Table of minimum optical phonon frequency, volume per atom and band gap for crystals that contain thallium

The minimum optical phonon frequency, volume per atom and band gap reported here for 9 crystals that contain thallium are calculated values. I obtained them with r2SCAN, as implemented in the unnamed plane-wave code, and list them in the table.

```json
[
  {"crystal": "La2TlCdAg4", "structure": "P4/mmm", "min. optical phonon at Γ (cm⁻¹)": -34.16, "volume per atom (Å³)": 23.57, "band gap (eV)": 0.00},
  {"crystal": "MgHfTlAg", "structure": "F-43m", "min. optical phonon at Γ (cm⁻¹)": 88.75, "volume per atom (Å³)": 20.43, "band gap (eV)": 0.00},
  {"crystal": "Tl2ICl", "structure": "P4/mmm", "min. optical phonon at Γ (cm⁻¹)": -32.31, "volume per atom (Å³)": 39.38, "band gap (eV)": 2.11},
  {"crystal": "TlCuSe2", "structure": "I-42d", "min. optical phonon at Γ (cm⁻¹)": 45.31, "volume per atom (Å³)": 25.70, "band gap (eV)": 0.00},
  {"crystal": "TlCuTe2", "structure": "I-42d", "min. optical phonon at Γ (cm⁻¹)": 37.94, "volume per atom (Å³)": 31.46, "band gap (eV)": 0.00},
  {"crystal": "NbTlO4", "structure": "P2/c", "min. optical phonon at Γ (cm⁻¹)": 84.13, "volume per atom (Å³)": 12.83, "band gap (eV)": 2.62},
  {"crystal": "TlAgSe2", "structure": "I-42d", "min. optical phonon at Γ (cm⁻¹)": 23.92, "volume per atom (Å³)": 29.26, "band gap (eV)": 0.00},
  {"crystal": "Th2Tl", "structure": "I4/mcm", "min. optical phonon at Γ (cm⁻¹)": 42.60, "volume per atom (Å³)": 31.24, "band gap (eV)": 0.00},
  {"crystal": "Cr2Tl", "structure": "I4/mmm", "min. optical phonon at Γ (cm⁻¹)": 125.11, "volume per atom (Å³)": 14.90, "band gap (eV)": 0.00}
]
```

I observe a general tendency for the volume per atom to be smaller in crystals whose minimum optical phonon frequency is higher, with some exceptions. The trend breaks down for TlCuTe2 relative to La2TlCdAg4. Its minimum optical phonon frequency is higher, at 37.94 cm⁻¹ against -34.16 cm⁻¹, but its volume per atom is larger, at 31.46 Å³ against 23.57 Å³.

When reading the phonon frequencies in the table, a negative sign should be taken to mean an imaginary frequency. I take such a result to indicate that the structure is not stable as given.